**Table of electron affinity and band gap for films that contain oxygen**

This table gives the electron affinity and band gap of 10 films that contain oxygen as calculated with HSE06@PBE in GPAW 26.7.0. Lattice and atomic positions were taken from an earlier relaxation carried out with PBEsol.

```
crystal,crystal structure,film,electron affinity (eV),band gap (eV)
ZnCdO2(11-20),–,"8 Å, Cd at the surface",4.943,2.110
ZrO2(001),I4_1/amd,5.3 Å,1.533,5.589
GaBSO2(010),Ima2,13.5 Å,4.763,2.248
HfSnO4(100),Cmmm,10.2 Å,5.691,2.834
LiGaO2(11-20),R-3m,4.4 Å,3.167,3.648
TaBiO4(110),I4_1/amd,10.5 Å,3.856,4.471
YOF(0001),R-3m,12.5 Å,1.264,6.350
ZrHfO4(010),P2_1/c,7.3 Å,3.095,5.598
SnO2(0001),P3_121,10.4 Å,5.321,3.394
SiGeO4(001),C2,12.7 Å,4.842,4.778
```

The band gap spans from 2.110 eV for ZnCdO2(11-20) to 6.350 eV for YOF(0001). In most pairs of crystals, the one with the larger electron affinity has the smaller band gap.

The electron affinity of HfSnO4(100) is larger than that of ZnCdO2(11-20), 5.691 eV compared with 4.943 eV, and still its band gap is larger: 2.834 eV for HfSnO4(100), 2.110 eV for ZnCdO2(11-20). Likewise, the electron affinity of SnO2(0001) is larger than that of GaBSO2(010), with 5.321 eV against 4.763 eV, while the band gap of SnO2(0001) is larger, at 3.394 eV against 2.248 eV. GaBSO2(010) and SiGeO4(001) have nearly the same electron affinity, 4.763 eV and 4.842 eV, but clearly different band gap: 2.248 eV against 4.778 eV.